Using VASP 6.6.1 with PBE, we calculated the Fermi velocity, bulk modulus and mean nearest-neighbour distance of 12 crystals of three elements. The table summarises these values.

| crystal | structure | mean Fermi velocity (×10⁵ m/s) | bulk modulus (GPa) | mean nearest-neighbour distance (Å) |
|---|---|---|---|---|
| TaNbN2 | P-6m2 | 4.285 | 327 | 2.233 |
| TiNbB2 | P4/mmm | 6.660 | 205 | 2.283 |
| Al2CuRu | P4/mmm | 6.528 | 157 | 2.586 |
| Al2RhRu | Heusler | 7.957 | 202 | 2.596 |
| Ni2AgSn | Heusler | 6.088 | 134 | 2.681 |
| TaCoRu2 | P4/mmm | 3.620 | 267 | 2.700 |
| TiGa2Ag | Heusler | 2.966 | 90 | 2.793 |
| MgAuSn | half-Heusler | 9.700 | 68 | 2.819 |
| Hf2CdAg | P4mm | 5.303 | 96 | 2.989 |
| Li2LaPb | Heusler | 5.644 | 39 | 3.085 |
| AgAuPb2 | Heusler | 8.559 | 58 | 3.170 |
| K2InTl | F-43m | 5.464 | 14 | 3.555 |

Crystals with a higher bulk modulus mostly have a smaller mean nearest-neighbour distance, although this is a tendency rather than a strict rule. An exception appears with TaCoRu2 and Al2CuRu. The mean nearest-neighbour distance of TaCoRu2 is larger (2.700 Å, against 2.586 Å for Al2CuRu), even though TaCoRu2 has the higher bulk modulus (267 GPa, against 157 GPa). The bulk modulus ranges from 14 GPa for K2InTl up to 327 GPa for TaNbN2.